## Effective electron mass, minimum direct gap and formation energy of crystals of space group Pm

For 8 crystals of space group Pm, the effective electron mass, minimum direct gap and formation energy were calculated with PBE using VASP. The results are collected in the following table.

```
crystal      electron mass (mₑ)  minimum direct gap (eV)  formation energy (eV/atom)
ZrGe3O8                   0.570                     3.23                       -1.98
Ga2Tl2SeS3                0.375                     1.08                       -0.32
Al2AsP                    0.320                     1.41                       -0.55
HfSn2N4                   0.218                     0.66                       -0.29
Y3Al3In2N8                0.211                     1.34                       -0.97
Mg3Zn2CdS6                0.202                     2.11                       -1.07
Mg3Zn2CdTe6               0.114                     1.18                       -0.65
GaIn5P6                   0.045                     0.47                       -0.25
```

The crystals GaIn5P6 and ZrGe3O8 mark the two ends of the range in formation energy, with -0.25 eV/atom and -1.98 eV/atom, respectively. The data suggest an inverse link between formation energy and minimum direct gap, in the sense that a smaller minimum direct gap is mostly found together with a higher formation energy. The trend does not hold for all pairs. The formation energy of Al2AsP is higher than that of Y3Al3In2N8 (-0.55 eV/atom against -0.97 eV/atom), but its minimum direct gap is larger (1.41 eV against 1.34 eV).